# Calculated density of states near the Fermi level, work function and maximum atomic spin moment of films that contain iron

The table lists the density of states near the Fermi level, work function and maximum atomic spin moment of 11 films that contain iron, calculated with PBE in SIESTA 5.4.2. All structures had been relaxed with PBEsol prior to these calculations.

| crystal | crystal structure | film | DOS within 0.2 eV of the Fermi level (states/eV per atom) | work function (eV) | max. spin moment of an atom (μB) |
|---|---|---|---|---|---|
| MnFeNi2(100) | I-4m2 | 5.2 Å | 1.1 | 4.36 | 3.8 |
| FePd(11-20) | R-3m | 6.7 Å | 0.9 | 4.15 | 3.1 |
| FeRu2Sn(110) | Heusler | 8.7 Å | 1.0 | 4.35 | 3.1 |
| Fe2Ni(10-11) | CdI2 type | 5.9 Å | 1.1 | 4.66 | 2.8 |
| Fe5Ni(010) | Cmmm | 5.9 Å | 0.9 | 4.66 | 2.8 |
| FeCo2Ru(010) | – | 8 Å, Ru at the surface | 1.3 | 4.87 | 2.7 |
| Fe2CoNiB2(110) | Fmm2 | 3.6 Å | 0.8 | 4.23 | 2.6 |
| AlFe(110) | CsCl type | 4.0 Å | 0.9 | 4.19 | 2.3 |
| Fe2C(001) | Pnnm | 7.0 Å | 0.8 | 4.16 | 2.2 |
| FeNiB2(010) | – | 7 Å, Fe at the surface | 0.5 | 4.47 | 2.2 |
| FeTe2(010) | Pnnm | 15.4 Å | 0.6 | 4.54 | 1.7 |

Among the listed crystals, maximum atomic spin moment is largest for MnFeNi2(100) (3.8 μB) and smallest for FeTe2(010) (1.7 μB). A higher density of states near the Fermi level is mostly accompanied by a larger maximum atomic spin moment. Compared with FePd(11-20), FeCo2Ru(010) has a higher density of states near the Fermi level (1.3 states/eV per atom against 0.9 states/eV per atom), while its maximum atomic spin moment is smaller (2.7 μB against 3.1 μB).